## Results for crystals of space group P4/mmm: formation energy, volume per atom and density of states near the Fermi level

This table holds calculated formation energy, volume per atom and density of states near the Fermi level for 9 crystals of space group P4/mmm. The method was PW91, run in VASP.

```json
[
  {"crystal": "Co3Pd", "formation energy (eV/atom)": 0.0623, "volume per atom (Å³)": 12.105, "DOS within 0.2 eV of the Fermi level (states/eV per atom)": 1.2},
  {"crystal": "Ni3Pd", "formation energy (eV/atom)": 0.0353, "volume per atom (Å³)": 12.119, "DOS within 0.2 eV of the Fermi level (states/eV per atom)": 1.6},
  {"crystal": "AlCo2Mo", "formation energy (eV/atom)": -0.1585, "volume per atom (Å³)": 12.605, "DOS within 0.2 eV of the Fermi level (states/eV per atom)": 1.2},
  {"crystal": "Sr2TiNbO6", "formation energy (eV/atom)": -3.0634, "volume per atom (Å³)": 13.005, "DOS within 0.2 eV of the Fermi level (states/eV per atom)": 0.2},
  {"crystal": "FePd", "formation energy (eV/atom)": -0.0324, "volume per atom (Å³)": 13.834, "DOS within 0.2 eV of the Fermi level (states/eV per atom)": 0.7},
  {"crystal": "Ti2CuRu", "formation energy (eV/atom)": -0.3860, "volume per atom (Å³)": 14.602, "DOS within 0.2 eV of the Fermi level (states/eV per atom)": 1.0},
  {"crystal": "Cd2AsH", "formation energy (eV/atom)": 0.1960, "volume per atom (Å³)": 18.940, "DOS within 0.2 eV of the Fermi level (states/eV per atom)": 0.2},
  {"crystal": "HfRuSe4", "formation energy (eV/atom)": -0.4793, "volume per atom (Å³)": 21.032, "DOS within 0.2 eV of the Fermi level (states/eV per atom)": 0.4},
  {"crystal": "GaInBi2", "formation energy (eV/atom)": 0.0827, "volume per atom (Å³)": 28.140, "DOS within 0.2 eV of the Fermi level (states/eV per atom)": 0.5}
]
```

Crystals with a larger volume per atom mostly have a lower density of states near the Fermi level. Check GaInBi2 and Sr2TiNbO6 for yourself. GaInBi2 has the larger volume per atom (28.140 Å³, against 13.005 Å³ for Sr2TiNbO6), yet its density of states near the Fermi level (0.5 states/eV per atom) is higher than that of Sr2TiNbO6 (0.2 states/eV per atom). The mean density of states near the Fermi level is 1.2 states/eV per atom for the 3 crystals that contain palladium. It is 0.6 states/eV per atom for the remaining ones.